The values in this table are maximum gap near the Fermi level, maximum shift of a host atom and outward shift of the neighbours for 12 point defects in crystals that contain phosphorus, calculated in VASP 6.6.1 at the PBEsol level.

```
crystal     crystal structure                                                                                             defect  max. gap near the Fermi level (eV)  max. shift of a host atom (Å)  mean outward shift of neighbours (Å)
OsP2                     Pnnm                                                                        P vacancy, cell of 23 atoms                                 0.6                            0.3                                 0.154
GaAlP2                     Cm                                                         Al vacancy (site 3 of 3), cell of 35 atoms                                 1.3                            0.2                                −0.143
GaIn2P3                 I-4m2  Ga-on-P antisite (next to 2 Ga and 2 In), −1% biaxial strain in the (001) plane, cell of 30 atoms                                 0.4                            0.2                                 0.044
Ga2InSb2P                Imm2                                         Sb-on-Ga antisite (next to 2 P and 2 Sb), cell of 30 atoms                                 0.3                            0.4                                 0.207
RuP2                     Pnnm                                                                        P vacancy, cell of 23 atoms                                 0.2                            0.3                                 0.163
Ga8SbAs6P                Pmm2                                                  Sb-on-As antisite (site 2 of 3), cell of 32 atoms                                 0.3                            0.1                                 0.127
AlInAsP                  Pmm2                                                                 P-on-As antisite, cell of 32 atoms                                 1.1                            0.1                                −0.063
Al3Ga2InP6                 Cm                                                         Ga vacancy (site 1 of 2), cell of 23 atoms                                 0.9                            0.9                                 0.255
AlIn3P4                 P-4m2                                                   P-on-In antisite (site 1 of 2), cell of 32 atoms                                 0.3                            0.1                                −0.122
Al4As3P                  Pmm2                                         As-on-Al antisite (next to 2 As and 2 P), cell of 32 atoms                                 0.3                            0.2                                 0.129
Na6AsPS8                  P-4                                                         Na vacancy (site 3 of 4), cell of 31 atoms                                 1.7                            0.4                                 0.044
B3AsP2                   P3m1                                                 B vacancy (next to 1 As and 3 P), cell of 23 atoms                                 0.3                            0.1                                 0.034
```

On the whole, the maximum shift of a host atom rises along with the outward shift of the neighbours: where the outward shift of the neighbours is larger, the maximum shift of a host atom is usually larger too. The Sb-on-As antisite in Ga8SbAs6P and the Al vacancy in GaAlP2 are a case where the trend breaks. Although the Sb-on-As antisite in Ga8SbAs6P has the larger outward shift of the neighbours, at 0.127 Å versus −0.143 Å, its maximum shift of a host atom is smaller, at 0.1 Å versus 0.2 Å. Of all the entries, the Ga vacancy in Al3Ga2InP6 comes out with the largest outward shift of the neighbours (0.255 Å) and the Al vacancy in GaAlP2 with the smallest (−0.143 Å).